The 8 crystals of three elements in the following table were each treated with PET-OMat-S in UPET 0.3.1, and the table shows the calculated elastic constant C44, elastic constant C12 and maximum zone-centre phonon frequency without LO shift.

\begin{tabular}{lrrr}
\hline
crystal & C44 (GPa) & C12 (GPa) & max. phonon at Γ, no LO shift (cm⁻¹) \\
\hline
Ti2AlRu (P4/mmm) & 73 & 142 & 309.99 \\
Nb3V3Fe2 (R3m) & 78 & 140 & 280.00 \\
AlInTe3 (P6\_3/mmc) & 13 & 45 & 289.19 \\
TaMoN2 (P4/mmm) & 41 & 362 & 419.95 \\
GaAlN2 (R3m) & 99 & 103 & 692.99 \\
ScZn3Ag4 (Im-3m) & 34 & 75 & 217.79 \\
Ni6MoSi6 (P6/mmm) & 109 & 131 & 468.64 \\
Mg3Pt3As4 (P-43m) & 12 & 69 & 244.96 \\
\hline
\end{tabular}

Crystals with a higher maximum zone-centre phonon frequency without LO shift tend to have a higher elastic constant C44 as well, although the trend is not perfect. Compare TaMoN2 with Nb3V3Fe2: TaMoN2 has the higher maximum zone-centre phonon frequency without LO shift (419.95 cm⁻¹ against 280.00 cm⁻¹) but the lower elastic constant C44 (41 GPa against 78 GPa). The highest maximum zone-centre phonon frequency without LO shift here is that of GaAlN2, 692.99 cm⁻¹, and the lowest is found for ScZn3Ag4, 217.79 cm⁻¹.